**Calculated band gap and mean nearest-neighbour distance for crystals that contain zinc**

For 13 crystals that contain zinc, the band gap and mean nearest-neighbour distance given here come from PBE+D3(BJ) calculations run in VASP. The mean atomic mass is not a calculated result but follows from the formula.

| crystal | structure | band gap (eV) | mean atomic mass (u) | mean nearest-neighbour distance (Å) |
|---|---|---|---|---|
| ZnIn2Ag2S5 | P3m1 | 0.00 | 67.11 | 2.416 |
| Zn2SbBr | R3m | 0.00 | 83.11 | 2.601 |
| MgZnBiSbN4 | I-4m2 | 0.00 | 59.56 | 2.274 |
| Zn2PCl | P3m1 | 0.00 | 49.30 | 2.337 |
| ZnCdBrN | R3m | 0.00 | 67.93 | 2.384 |
| ZnFeAsCl | Cm | 0.00 | 57.90 | 2.378 |
| ZnSe2 | P6_3/mmc | 0.00 | 74.44 | 2.587 |
| Zn2In2S5 | P6_3mc | 0.18 | 57.86 | 2.387 |
| ZnS | NiAs type | 0.37 | 48.72 | 2.528 |
| MgZnS10 | C2/m | 0.87 | 34.19 | 2.133 |
| Zn8Se3S5 | P3m1 | 1.45 | 57.52 | 2.354 |
| MgZnO2 | I4_1/amd | 1.87 | 30.42 | 2.100 |
| CaZn2CdBr8 | P-1 | 2.89 | 76.87 | 2.682 |

The mean nearest-neighbour distance of CaZn2CdBr8, 2.682 Å, is the largest mean nearest-neighbour distance listed, while that of MgZnO2, 2.100 Å, is the smallest mean nearest-neighbour distance. Where the mean nearest-neighbour distance is larger, the mean atomic mass is mostly higher too. Compare ZnS with MgZnBiSbN4: the mean nearest-neighbour distance is 2.528 Å against 2.274 Å, while the mean atomic mass is 48.72 u against 59.56 u, so the mean atomic mass of ZnS is lower despite its larger mean nearest-neighbour distance.